## Calculated Grüneisen parameter, linear thermal expansion coefficient at 300 K, shear modulus and entropy at 298 K for crystals that contain tellurium

Below are Grüneisen parameter, linear thermal expansion coefficient at 300 K, shear modulus and entropy at 298 K of 14 crystals that contain tellurium. All values were calculated with PET-OMAD-S using UPET.

| crystal | structure | Grüneisen parameter at 300 K | linear thermal expansion at 300 K (×10⁻⁶/K) | shear modulus (GPa) | entropy at 298 K (J/(K·mol of atoms)) |
|---|---|---|---|---|---|
| Rb2HgSnTe4 | I-42m | 1.369 | 33.6 | 8.64 | 52 |
| Na5Li3Te4 | P-43m | 1.298 | 28.2 | 9.33 | 39 |
| TlAgTe | Pnma | 1.317 | 15.7 | 10.04 | 57 |
| KLiTe | P6_3/mmc | 1.478 | 40.6 | 12.89 | 40 |
| Cd4TeSe3 | P-43m | 0.417 | 3.9 | 14.20 | 44 |
| Bi4Te3 | R-3m | 1.171 | 13.6 | 15.60 | 53 |
| KYTe2 | R-3m | 1.437 | 19.6 | 17.87 | 44 |
| Ba2TeSe | P4/mmm | 1.685 | 17.3 | 18.07 | 50 |
| BaSr3Te4 | Pm-3m | 1.784 | 19.0 | 19.33 | 48 |
| Zn3HgTe4 | P-43m | 0.811 | 7.8 | 19.76 | 44 |
| Zn2CdTeSe2 | P3m1 | 0.708 | 6.8 | 20.51 | 40 |
| Be3HgTe4 | P-43m | 1.067 | 9.5 | 26.23 | 33 |
| Zn3BeTe4 | P-43m | 0.703 | 6.6 | 27.17 | 37 |
| Be4TeS3 | P-43m | 0.843 | 6.8 | 52.57 | 19 |

The linear thermal expansion coefficient at 300 K and the shear modulus tend to move in opposite directions across the table. Be3HgTe4 and Cd4TeSe3 go against this: Be3HgTe4 has the larger linear thermal expansion coefficient at 300 K (9.5 ×10⁻⁶/K against 3.9 ×10⁻⁶/K), yet its shear modulus is higher, 26.23 GPa against 14.20 GPa. KYTe2 is another exception. Its linear thermal expansion coefficient at 300 K is larger than that of TlAgTe (19.6 ×10⁻⁶/K against 15.7 ×10⁻⁶/K), yet its shear modulus is higher than that of TlAgTe (17.87 GPa against 10.04 GPa). The shear modulus ranges from 8.64 GPa for Rb2HgSnTe4 to 52.57 GPa for Be4TeS3. For the remaining entries the mean shear modulus is 15.11 GPa, against 35.32 GPa for the 3 that contain beryllium.